The table lists the density and volume per atom of 10 crystals that contain cobalt, calculated with PBE in VASP 6.6.1. No calculation is needed for the mean atomic mass, since the formula determines it. Measured volumes are usually slightly smaller than those from PBE, so the calculated densities are slightly low.

```
crystal	structure	density (g/cm³)	volume per atom (Å³)	mean atomic mass (u)
MgCoO2	Cm	3.98	12.0	29
Co3RuSi8	Cmmm	5.19	13.4	42
CoNi2WSi8	P2/m	5.73	14.1	49
Co2PtSi6	P-3m1	6.38	13.9	53
Ti2CoCu	P4/nmm	6.47	14.0	55
Al2CoAg	P4/mmm	6.48	14.1	55
Co2SeS	P-6m2	7.01	13.6	57
Al2CoRh	Imm2	7.10	12.6	54
CoAgO2	P6_3/mmc	7.35	11.2	50
Nb2CoCu	P4/mmm	8.73	14.7	77
```

Nb2CoCu has the highest density in the table, 8.73 g/cm³, and MgCoO2 has the lowest density, 3.98 g/cm³. There is a tendency for the density to be higher when the mean atomic mass is higher. Ti2CoCu and CoAgO2 run counter to this tendency. The mean atomic mass of Ti2CoCu (55 u) exceeds that of CoAgO2 (50 u), whereas the density of Ti2CoCu (6.47 g/cm³) is lower than that of CoAgO2 (7.35 g/cm³). Comparing Ti2CoCu with CoAgO2, the heavier atoms point to a higher density for Ti2CoCu. The larger volume per atom of Ti2CoCu, 14.0 Å³ against 11.2 Å³, reverses this and makes Ti2CoCu the less dense crystal.